**Volume per atom and band gap for crystals of space group Cm that contain oxygen**

We calculated the volume per atom and band gap of 18 crystals of space group Cm that contain oxygen with PBE, using VASP 6.6.1. The values are collected below.

| crystal | volume per atom (Å³) | band gap (eV) |
|---|---|---|
| Y2HfSiO7 | 14.814 | 4.69 |
| ZrTa2CdO8 | 13.517 | 3.23 |
| CaZrO3 | 13.373 | 3.09 |
| MgZrO3 | 12.346 | 3.03 |
| Zr3Hf3N4O6 | 14.264 | 2.84 |
| Y2VAlO7 | 14.403 | 2.68 |
| Ba3Ti2SnO9 | 13.570 | 2.51 |
| GdYIn2O6 | 14.745 | 2.47 |
| HfGeSn2O8 | 13.402 | 1.81 |
| HfSnSO3 | 14.855 | 1.20 |
| Y3TiO6 | 14.052 | 0.00 |
| MnZnCd2O4 | 14.826 | 0.00 |
| ZnCuO2 | 12.116 | 0.00 |
| Mg2Zn2CdCuO6 | 12.944 | 0.00 |
| Ti2BiSbO6 | 14.048 | 0.00 |
| Ta2MnFeO8 | 12.963 | 0.00 |
| La4Te3SO4 | 22.873 | 0.00 |
| MnCdO2 | 15.183 | 0.00 |

The band gap varies without a clear pattern when the crystals are ordered by volume per atom. Among the 4 crystals that contain zirconium, the band gap averages 3.05 eV. The other crystals average 1.10 eV. Similar volumes per atom do not imply similar band gaps: Y2HfSiO7 and MnZnCd2O4 have volumes per atom of 14.814 Å³ and 14.826 Å³ but band gaps of 4.69 eV and 0.00 eV. Whether all of these crystals can actually be made is not settled by calculations like these. Some exist only on paper.